Calculated density and mean nearest-neighbour distance of crystals that contain titanium

This table lists the density and mean nearest-neighbour distance of 8 crystals that contain titanium, calculated with r2SCAN in VASP 6.6.1. The mean atomic mass is taken from the formula rather than from the calculations.

| crystal | structure | density (g/cm³) | mean atomic mass (u) | mean nearest-neighbour distance (Å) |
|---|---|---|---|---|
| Ti2PtW | P4/mmm | 12.73 | 118.66 | 2.7201 |
| BaTiSe3 | P4mm | 5.36 | 84.42 | 2.6654 |
| BaTiS3 | cubic perovskite | 4.17 | 56.28 | 2.6097 |
| TiIrRuW | P4mm | 14.42 | 131.25 | 2.5763 |
| ZrTi3Si2Ge2 | Pm | 5.62 | 54.53 | 2.5569 |
| Ti2NbN3 | Pmmm | 6.41 | 38.44 | 2.1372 |
| Ti2AlB6 | R-3m | 4.08 | 20.84 | 1.9420 |
| MgTi2CdO6 | R3 | 5.01 | 32.84 | 1.9202 |

- The mean atomic mass and the mean nearest-neighbour distance mostly move together, so a higher mean atomic mass usually means a larger mean nearest-neighbour distance.
- Not every pair fits. The mean atomic mass of TiIrRuW is higher than that of BaTiSe3 (131.25 u against 84.42 u), and still the mean nearest-neighbour distance of TiIrRuW is smaller (2.5763 Å against 2.6654 Å).
- Ti2PtW comes out on top for mean nearest-neighbour distance with 2.7201 Å, while MgTi2CdO6 sits at the bottom with 1.9202 Å.

Whether every one of these crystals can be made is not something these calculations show. A few exist only on paper.